We calculated the band gap, elastic constant C44 and isotopically pure lattice thermal conductivity at 300 K of 6 crystals that contain gallium with r2SCAN, using the unnamed plane-wave code, and collect the values below.

| crystal | structure | band gap (eV) | C44 (GPa) | lattice thermal conductivity at 300 K, single isotopes (W/(m K)) |
|---|---|---|---|---|
| GaAgSe2 | I-42d | 0.8 | 20.6 | 1.0 |
| GaInO3 | R32 | 2.4 | 73.3 | 9.0 |
| GaN | rock salt | 1.2 | 235.3 | 11.7 |
| Ga3SbAs2 | I-4m2 | 0.5 | 52.2 | 24.2 |
| GaAs | zinc blende | 1.0 | 60.3 | 45.1 |
| GaN | zinc blende | 2.2 | 161.4 | 311.3 |

The table shows a tendency for the band gap to rise along with the elastic constant C44. GaN (rock salt) and GaInO3 go against this tendency. GaN (rock salt) has the higher elastic constant C44 (235.3 GPa against 73.3 GPa), yet its band gap, 1.2 eV, is smaller than that of GaInO3, 2.4 eV. The elastic constant C44 is highest for GaN (rock salt) at 235.3 GPa and lowest for GaAgSe2 at 20.6 GPa.